Below are maximum gap near the Fermi level and distance to the site's neighbours of 13 copper-doped crystals that contain oxygen. All values come from PBE calculations in VASP.

| crystal | crystal structure | defect | max. gap near the Fermi level (eV) | mean distance to neighbours (Å) |
|---|---|---|---|---|
| CoCO3 | R-3c | Cu-doped, cell of 40 atoms | 0.88 | 2.1704 |
| Mg3ZnO4 | P4/mmm | Cu-doped, cell of 32 atoms | 1.29 | 2.1459 |
| Mg2ZnO3 | C2/c | Cu-doped, cell of 36 atoms | 1.35 | 2.1644 |
| AlAgO2 | R-3m | Cu-doped, cell of 28 atoms | 1.43 | 1.9577 |
| ZnBeO2 | P3m1 | Cu-doped, cell of 36 atoms | 1.52 | 2.0235 |
| ZnWO4 | P2/c | Cu-doped, cell of 24 atoms | 1.64 | 2.1244 |
| MgGa2O4 | spinel | Cu-doped, cell of 28 atoms | 1.76 | 1.9995 |
| MnCO3 | R-3c | Cu-doped, cell of 40 atoms | 1.95 | 2.2097 |
| CdAl2O4 | spinel | Cu-doped, cell of 28 atoms | 2.07 | 2.0131 |
| Mg5ZnO6 | P2/m | Cu-doped, cell of 48 atoms | 2.15 | 2.1595 |
| Zn2Al3GaO8 | R-3m | Cu-doped, cell of 28 atoms | 2.31 | 1.9910 |
| Li6ZnO4 | P4_2/nmc | Cu-doped, cell of 44 atoms | 2.55 | 2.0068 |
| HfO2 | P2_1/c | Cu-doped, cell of 24 atoms | 3.72 | 2.1667 |

The maximum gap near the Fermi level is largest for Cu-doped HfO2, at 3.72 eV, and smallest for Cu-doped CoCO3, at 0.88 eV. The maximum gap near the Fermi level and the distance to the site's neighbours show no clear relation in this table.